The table below lists the distance to the site's neighbours and maximum atomic spin moment of 6 point defects in crystals that contain selenium, calculated with PBE in GPAW 26.7.0.

```
crystal   crystal structure                                                               defect  mean distance to neighbours (Å)  max. spin moment of an atom (μB)
VSe2                      –                                                      7.14% As, sheet                             2.52                              0.75
MoSeS                     –                                    Ta-doped, sheet, cell of 36 atoms                             2.52                              0.09
GeSe                      –                                    Sb-doped, sheet, cell of 32 atoms                             2.69                              0.20
GeSnSe4                 I-4  In-doped, +1.5% biaxial strain in the (001) plane, cell of 30 atoms                             2.63                              0.05
KVCu2Se4               Ama2                                                               25% Co                             2.36                              1.64
Al2TeSe                   –                                     I-doped, sheet, cell of 36 atoms                             2.83                              0.01
```

At 2.83 Å, the distance to the site's neighbours of I-doped Al2TeSe is the largest in the table, while KVCu2Se4 with 25% Co has the smallest, 2.36 Å. On the whole, the distance to the site's neighbours runs against the maximum atomic spin moment, with a larger maximum atomic spin moment usually accompanied by a smaller distance to the site's neighbours. Compared with Ta-doped MoSeS, Sb-doped GeSe has the larger maximum atomic spin moment (0.20 μB against 0.09 μB), but its distance to the site's neighbours, 2.69 Å, is larger than the 2.52 Å of Ta-doped MoSeS.